Results for crystals of space group R-3: mean nearest-neighbour distance, minimum direct gap and lattice parameter c

The following table contains 6 crystals of space group R-3. For each, the mean nearest-neighbour distance, minimum direct gap and lattice parameter c were computed with r2SCAN in the unnamed plane-wave code. Whether all of these crystals can actually be prepared is not determined by the calculations, and several of them exist only on paper.

```
crystal   mean nearest-neighbour distance (Å)  minimum direct gap (eV)  c (Å)
CaMgC2O6                               1.4740                     6.25  15.94
CaZnC2O6                               1.4751                     5.71  16.01
CaCdC2O6                               1.4946                     5.04  16.62
ScGaB2O6                               1.5135                     5.14  14.81
ScInB2O6                               1.5314                     5.15  15.39
LuScB2O6                               1.5382                     5.03  15.72
```

The mean nearest-neighbour distance ranges from 1.4740 Å for CaMgC2O6 to 1.5382 Å for LuScB2O6. Crystals with a larger minimum direct gap tend to have a smaller mean nearest-neighbour distance, although the relation is not strict. The tendency does not hold for ScInB2O6 and CaCdC2O6: with 5.15 eV the minimum direct gap of ScInB2O6 is larger than the 5.04 eV of CaCdC2O6, while the mean nearest-neighbour distance of ScInB2O6, 1.5314 Å, is larger than that of CaCdC2O6, 1.4946 Å.